### Crystals of space group I4/m and their electron mean free path at 300 K and lattice parameter a

Here we collect the electron mean free path at 300 K and lattice parameter a of 6 crystals of space group I4/m. The values come from calculations with PBEsol, run in the unnamed plane-wave code.

```
crystal	electron mean free path at 300 K (nm)	a (Å)
Ni4Mo	3.87	5.6527
Al4Ag	12.28	6.3600
Cu4Mo	3.07	5.6434
Al4Co	9.36	6.0655
Al4Cu	14.07	6.1812
Pt4Mo	5.56	6.2016
```

In this table, the electron mean free path at 300 K of Al4Cu is the longest, at 14.07 nm. That of Cu4Mo is the shortest, at 3.07 nm. In most cases, a longer electron mean free path at 300 K comes with a larger lattice parameter a. An exception is Al4Co. Its electron mean free path at 300 K of 9.36 nm is longer than the 5.56 nm of Pt4Mo. Its lattice parameter a of 6.0655 Å is smaller than the 6.2016 Å of Pt4Mo. The mean electron mean free path at 300 K is 4.17 nm for the 3 crystals that contain molybdenum. It is 11.90 nm for the remaining ones.